### The shear modulus and mean nearest-neighbour distance of crystals of space group P-43m that contain tellurium

The table below lists the shear modulus and mean nearest-neighbour distance of 13 crystals of space group P-43m that contain tellurium, which we calculate with PET-OMAD-S in UPET 0.3.1.

| crystal | shear modulus (GPa) | mean nearest-neighbour distance (Å) |
|---|---|---|
| Be4Te3S | 41.7 | 2.266 |
| Zn4Te3O | 28.2 | 2.271 |
| Zn4Te3S | 24.7 | 2.469 |
| Zn4Te3Se | 23.9 | 2.535 |
| Hg4TeS3 | 14.0 | 2.593 |
| BeHg3Te4 | 15.4 | 2.595 |
| Zn3CdTe4 | 21.7 | 2.661 |
| NaLiZn3Te4 | 9.4 | 2.683 |
| Mg3ZnTe4 | 13.0 | 2.702 |
| SrLi3GaTe4 | 6.1 | 2.763 |
| Na2Zn3Te4 | 7.0 | 2.766 |
| CdHg3Te4 | 9.7 | 2.819 |
| Na5Li3Te4 | 9.3 | 3.005 |

- The mean nearest-neighbour distance ranges from 2.266 Å for Be4Te3S to 3.005 Å for Na5Li3Te4.
- On the whole, the mean nearest-neighbour distance falls as the shear modulus rises, with some exceptions.
- Compared with Hg4TeS3, Zn3CdTe4 has a higher shear modulus, 21.7 GPa against 14.0 GPa, but a mean nearest-neighbour distance that is larger, 2.661 Å against 2.593 Å.
- The series Zn4Te3O 2.271 Å, Zn4Te3S 2.469 Å, Zn4Te3Se 2.535 Å replaces one element by the next one down its group, and the mean nearest-neighbour distance increases at every step.